All 10 sheets that contain oxygen in the table were calculated in Quantum ESPRESSO with PBEsol, and the mean nearest-neighbour distance, ionisation energy, electron affinity and minimum direct gap given are the resulting values.

```
crystal                  form  mean nearest-neighbour distance (Å)  ionisation energy (eV)  electron affinity (eV)  minimum direct gap (eV)
Zn2In2O5         single layer                                2.122                     8.0                    6.61                      1.5
In2Cd2O5         single layer                                2.226                     7.7                    6.81                      0.9
NiPtO4           single layer                                1.904                     7.3                    6.69                      0.6
WMoO4            single layer                                2.023                     6.5                    5.32                      1.8
GeSiO3           single layer                                1.818                     5.9                    1.57                      4.6
HfSnO3           single layer                                2.096                     5.5                    2.03                      3.8
PdSeO3           single layer                                1.785                     5.3                    4.15                      1.4
Tl2O      parallel, Tl over O                                2.518                     4.9                    4.12                      0.9
Cs2O             single layer                                2.809                     1.9                    1.04                      1.4
K2O              single layer                                2.604                     1.7                    1.08                      0.9
```

Of all the entries, Zn2In2O5 comes out with the highest ionisation energy (8.0 eV) and K2O with the lowest ionisation energy (1.7 eV). The electron affinity and the ionisation energy go roughly together in this table, in that a larger electron affinity usually comes with a higher ionisation energy. Comparing PdSeO3 and GeSiO3 shows an exception. The electron affinity is larger for PdSeO3 (4.15 eV) than for GeSiO3 (1.57 eV). The ionisation energy, however, is lower for PdSeO3 (5.3 eV) than for GeSiO3 (5.9 eV).